The following table gives 18 crystals of space group R-3m together with their density of states near the Fermi level and Fermi velocity, as obtained from revTPSS calculations run in VASP 6.6.1. Keep in mind that a different method, r2SCAN, was used to relax the crystal structures before these calculations were done. Unlike the other columns, the mean atomic mass needs no calculation of this kind, since it is fixed by the formula.

\begin{tabular}{lrrr}
\hline
crystal & DOS within 0.2 eV of the Fermi level (states/eV per atom) & mean Fermi velocity (×10⁵ m/s) & mean atomic mass (u) \\
\hline
V2SiC & 1.0 & 2.83 & 35.49 \\
VGaO2 & 0.7 & 3.01 & 38.17 \\
CuIr & 1.2 & 3.71 & 127.88 \\
NbVSi2 & 0.8 & 3.87 & 50.00 \\
PdRu & 1.4 & 3.87 & 103.75 \\
Mo2SiC & 0.8 & 3.92 & 58.00 \\
NbMoSi2 & 0.9 & 3.97 & 61.26 \\
GaCuS2 & 0.3 & 4.00 & 49.35 \\
TiMo & 1.2 & 4.13 & 71.91 \\
VGaSe2 & 0.6 & 4.19 & 69.65 \\
Nb2SiC & 0.6 & 4.46 & 56.48 \\
NbWSi2 & 0.7 & 4.74 & 83.23 \\
TaNbSi2 & 0.6 & 4.98 & 82.51 \\
AuBiSe2 & 0.2 & 6.07 & 140.97 \\
HgPbTe2 & 0.3 & 6.14 & 165.75 \\
GaInAs2 & 0.5 & 7.70 & 83.60 \\
Ga2TeS & 0.4 & 8.23 & 74.78 \\
AlCu & 0.3 & 9.53 & 45.26 \\
\hline
\end{tabular}

PdRu stands out with the highest density of states near the Fermi level in the table (1.4 states/eV per atom), while the lowest density of states near the Fermi level belongs to AuBiSe2 (0.2 states/eV per atom). As a rule, though not without exceptions, the crystals whose density of states near the Fermi level is higher have a lower Fermi velocity.

One exception is worth pointing out: TiMo has a higher density of states near the Fermi level than VGaO2 (1.2 states/eV per atom against 0.7 states/eV per atom), but its Fermi velocity is higher, 4.13 ×10⁵ m/s compared with 3.01 ×10⁵ m/s. If we separate out the 3 crystals that contain molybdenum, their density of states near the Fermi level averages 1.0 states/eV per atom, against 0.6 states/eV per atom for the others.